### Crystals that contain zinc: band gaps from calculation

Using Quantum ESPRESSO at the PBEsol level, the band gaps were worked out for 13 crystals that contain zinc, as the table shows. No calculation was needed for the mean atomic mass, which followed from each formula.

\begin{tabular}{lrrr}
\hline
crystal & structure & band gap (eV) & mean atomic mass (u) \\
\hline
Sc2Zn2AlGaO8 & Pm & 2.77 & 31.8 \\
ZnCuF4 & Cmmm & 0.00 & 34.2 \\
Na2ZnSnO4 & C2/m & 1.65 & 36.8 \\
ZrHfZn2O6 & R3 & 3.63 & 49.6 \\
ZnAlGe & P4mm & 0.00 & 55.0 \\
Zn2CrGe2 & Imm2 & 0.00 & 65.6 \\
ZnGa4Ni & C2/m & 0.00 & 67.2 \\
HfZnN2 & P3m1 & 2.29 & 68.0 \\
Zn4CuAs3 & P-6m2 & 0.00 & 68.7 \\
Zn2Cd3Se5 & R3m & 0.53 & 86.3 \\
SrZnTeSe & R3m & 0.96 & 89.9 \\
BaZnTeSe & R3m & 0.98 & 102.3 \\
Zn4Hg4Te5S3 & P3m1 & 0.00 & 112.4 \\
\hline
\end{tabular}

There was no obvious pattern connecting the band gap to the mean atomic mass in this set. These results did not reveal which crystals could be made in practice. Some of them existed only on paper.